## Calculated electron affinity, minimum direct gap and ionisation energy of films with (11-20) faces that contain oxygen

The table lists 11 films with (11-20) faces that contain oxygen with their electron affinity, minimum direct gap and ionisation energy. All values were calculated with LDA in CP2K. The crystal structures were relaxed beforehand with another method, PBE.

```json
[
  {"crystal": "AlInCu2O4(11-20)", "crystal structure": "P-3m1", "film": "7.8 Å", "electron affinity (eV)": 4.769, "minimum direct gap (eV)": 0.22, "ionisation energy (eV)": 5.0},
  {"crystal": "MgZnCdO3(11-20)", "crystal structure": "P3m1", "film": "7.9 Å", "electron affinity (eV)": 4.725, "minimum direct gap (eV)": 0.83, "ionisation energy (eV)": 5.5},
  {"crystal": "Zn3CdO4(11-20)", "crystal structure": "P3m1", "film": "8.4 Å", "electron affinity (eV)": 5.368, "minimum direct gap (eV)": 0.89, "ionisation energy (eV)": 6.3},
  {"crystal": "ScInCdO4(11-20)", "crystal structure": "R3m", "film": "5.2 Å", "electron affinity (eV)": 4.559, "minimum direct gap (eV)": 1.23, "ionisation energy (eV)": 5.7},
  {"crystal": "ScZnInO4(11-20)", "crystal structure": "R3m", "film": "6.9 Å", "electron affinity (eV)": 4.226, "minimum direct gap (eV)": 1.62, "ionisation energy (eV)": 5.9},
  {"crystal": "MgZnO2(11-20)", "crystal structure": "R3m", "film": "6.5 Å", "electron affinity (eV)": 4.012, "minimum direct gap (eV)": 1.98, "ionisation energy (eV)": 5.9},
  {"crystal": "Y2SeO2(11-20)", "crystal structure": "P-3m1", "film": "7.7 Å", "electron affinity (eV)": 2.699, "minimum direct gap (eV)": 2.02, "ionisation energy (eV)": 4.6},
  {"crystal": "ScGaO3(11-20)", "crystal structure": "R-3", "film": "5.2 Å", "electron affinity (eV)": 4.214, "minimum direct gap (eV)": 2.78, "ionisation energy (eV)": 6.9},
  {"crystal": "Y2O3(11-20)", "crystal structure": "P-3m1", "film": "7.3 Å", "electron affinity (eV)": 1.984, "minimum direct gap (eV)": 2.91, "ionisation energy (eV)": 4.7},
  {"crystal": "ScAlO3(11-20)", "crystal structure": "R3c", "film": "7.6 Å", "electron affinity (eV)": 3.348, "minimum direct gap (eV)": 3.60, "ionisation energy (eV)": 6.9},
  {"crystal": "YAlO3(11-20)", "crystal structure": "R-3c", "film": "5.3 Å", "electron affinity (eV)": 2.773, "minimum direct gap (eV)": 3.84, "ionisation energy (eV)": 6.6}
]
```

The electron affinity and the minimum direct gap tend to move in opposite directions. A larger electron affinity usually comes with a smaller minimum direct gap. Compare ScAlO3(11-20) with Y2SeO2(11-20). The electron affinity is 3.348 eV for ScAlO3(11-20) and 2.699 eV for Y2SeO2(11-20). The minimum direct gap is 3.60 eV for ScAlO3(11-20) and 2.02 eV for Y2SeO2(11-20), so it is larger for the crystal with the larger electron affinity. YAlO3(11-20) and Y2O3(11-20) also break the trend. YAlO3(11-20) has the larger electron affinity (2.773 eV against 1.984 eV), but its minimum direct gap is larger (3.84 eV against 2.91 eV). Of all crystals in the table, Zn3CdO4(11-20) has the largest electron affinity and Y2O3(11-20) the smallest.